Calculated shear modulus and lattice parameter a of crystals of space group P-4m2 that contain arsenic

The table below lists the shear modulus and lattice parameter a of 6 crystals of space group P-4m2 that contain arsenic, calculated with r2SCAN+D3(BJ) in VASP 6.6.1.

```
crystal  shear modulus (GPa)  a (Å)
Ga2AsP                    53  3.917
Ga2SbAs                   40  4.156
CdSnAs2                   25  4.253
In2AsP                    32  4.227
In2SbAs                   24  4.460
Al2SbAs                   38  4.174
```

At 4.460 Å, In2SbAs has the largest lattice parameter a in the table, and Ga2AsP, at 3.917 Å, has the smallest. The ranking by shear modulus is the exact inverse of the ranking by lattice parameter a for every crystal in the table. For the series Al2SbAs 4.174 Å, Ga2SbAs 4.156 Å, In2SbAs 4.460 Å, whose members differ only in one element taken from successive periods of the same group, the lattice parameter a changes irregularly from step to step.